Crystals that contain scandium: mean nearest-neighbour distance and effective hole mass

The table lists the mean nearest-neighbour distance and effective hole mass of 10 crystals that contain scandium, calculated with LDA in SIESTA 5.4.2.

\begin{tabular}{lrr}
\hline
crystal & mean nearest-neighbour distance (Å) & hole mass (mₑ) \\
\hline
ScBN2 (R3m) & 1.69 & 2.5 \\
Sc4GaN5 (R3m) & 2.04 & 2.2 \\
Sc2TaNbO8 (Immm) & 1.98 & 1.9 \\
BaCaScTaO6 (F-43m) & 2.15 & 1.2 \\
MgScSe2I (I-4m2) & 2.62 & 1.1 \\
Y3Sc2In3N8 (Cm) & 2.29 & 0.5 \\
YSc2InN4 (P1) & 2.24 & 0.4 \\
YSc2InN4 (I-4m2) & 2.22 & 0.3 \\
ScGeBiTe4 (R3m) & 2.93 & 0.2 \\
ScGe2SbTe5 (P3m1) & 2.90 & 0.1 \\
\hline
\end{tabular}

The table shows a tendency for the effective hole mass to decrease as the mean nearest-neighbour distance increases. Compare MgScSe2I with YSc2InN4 (I-4m2): MgScSe2I has the larger mean nearest-neighbour distance (2.62 Å versus 2.22 Å) but the larger effective hole mass (1.1 mₑ versus 0.3 mₑ). The effective hole mass peaks at 2.5 mₑ for ScBN2 and bottoms out at 0.1 mₑ for ScGe2SbTe5. Of the crystals, 3 contain indium. Their mean effective hole mass is 0.4 mₑ, compared with 1.3 mₑ for the rest.